## Calculated volume per atom and density of crystals that contain nitrogen

Below you will find 10 crystals that contain nitrogen. Their volume per atom and density were computed with MACE-MPA-0 in MACE 0.3.16.

```
crystal             volume per atom (Å³)  density (g/cm³)
Ge5SnN8 (I-4)                      12.41            5.679
Zr3TiN4 (I4/mmm)                   11.69            6.707
YSc4AlN6 (Cm)                      11.67            4.503
Sc4GaInN6 (Pm)                     11.41            5.440
ZrHfMo2N4 (P4/mmm)                 11.22            9.576
ZrHfCrN3 (I4mm)                    11.12            9.056
TaNb3V2N6 (P3m1)                   10.25            8.713
Ta5Cr5N12 (P321)                   10.09            9.966
HfTi3N4 (P-6m2)                    10.04            7.815
Cr2WMoN4 (P-3m1)                    9.26            9.864
```

If you compare pairs of crystals, the one with the higher density mostly has the smaller volume per atom. Compare ZrHfMo2N4 with HfTi3N4: ZrHfMo2N4 has a higher density (9.576 g/cm³ versus 7.815 g/cm³), and still its volume per atom of 11.22 Å³ is larger than the 10.04 Å³ of HfTi3N4. The larger volume per atom of ZrHfMo2N4 would by itself make it less dense than HfTi3N4. It is denser all the same, because its atoms are heavier on average: 65 u compared with 47 u. The highest density in the table belongs to Ta5Cr5N12 (9.966 g/cm³). The lowest density belongs to YSc4AlN6 (4.503 g/cm³).